# Crystals of two elements: volume per atom, c-axis Drude plasma energy, c-axis product of resistivity and mean free path and density

We calculated the volume per atom, c-axis Drude plasma energy, c-axis product of resistivity and mean free path and density of 6 crystals of two elements. The method was PBEsol. The calculations ran in VASP.

```
crystal  structure  volume per atom (Å³)  c-axis Drude plasma energy (eV)  c-axis product of resistivity and mean free path (×10⁻¹⁶ Ω m²)  density (g/cm³)
Ti2Cu       I4/mmm                14.832                            3.689                                                          15.292             5.94
Al3Mo2      I4/mmm                15.128                            3.957                                                          13.959             5.99
In2Au       P4/mmm                22.607                            6.543                                                          12.659            10.45
AlRu5        P-6m2                13.408                            3.404                                                          22.641            10.99
HfC      rock salt                12.207                            3.485                                                          28.488            12.96
TaNi        P4/nmm                14.071                            4.141                                                          13.641            14.14
```

The largest volume per atom in the table belongs to In2Au, at 22.607 Å³. The smallest belongs to HfC, at 12.207 Å³. Crystals with a larger volume per atom mostly have a smaller c-axis product of resistivity and mean free path. Compare Ti2Cu with TaNi. Ti2Cu has a volume per atom of 14.832 Å³, TaNi one of 14.071 Å³. Still, Ti2Cu has a larger c-axis product of resistivity and mean free path, with 15.292 ×10⁻¹⁶ Ω m² against 13.641 ×10⁻¹⁶ Ω m².